The table lists the maximum atomic spin moment and gap between filled and empty levels of 6 point defects in crystals that contain bismuth. All values were calculated with HSE06@PBE in GPAW. Relaxation of the structures was done separately, with r2SCAN+D3(BJ).

| crystal | crystal structure | defect | max. spin moment of an atom (μB) | gap between filled and empty levels (eV) |
|---|---|---|---|---|
| BiSBr | Pnma | S-on-Br antisite, cell of 24 atoms | 0.376 | 1.1 |
| BiSeI | Pnma | Te-doped, cell of 24 atoms | 0.291 | 0.7 |
| BiBr3 | C2/m | Sn-doped, cell of 32 atoms | 0.213 | 0.8 |
| BiSCl | Pnma | 12.5% Sb | 0.168 | 0.6 |
| Hg3Bi2S2Cl8 | C2/m | 16.7% Pb | 0.158 | 0.7 |
| BiSI | Pnma | Bi vacancy, cell of 23 atoms | 0.120 | 0.5 |

- The S-on-Br antisite in BiSBr has the largest gap between filled and empty levels in the table, at 1.1 eV. The Bi vacancy in BiSI has the smallest gap between filled and empty levels, at 0.5 eV.
- The maximum atomic spin moment mostly goes up with the gap between filled and empty levels.
- Sn-doped BiBr3 and Te-doped BiSeI go against this. Sn-doped BiBr3 has the larger gap between filled and empty levels (0.8 eV against 0.7 eV), yet its maximum atomic spin moment is smaller (0.213 μB against 0.291 μB).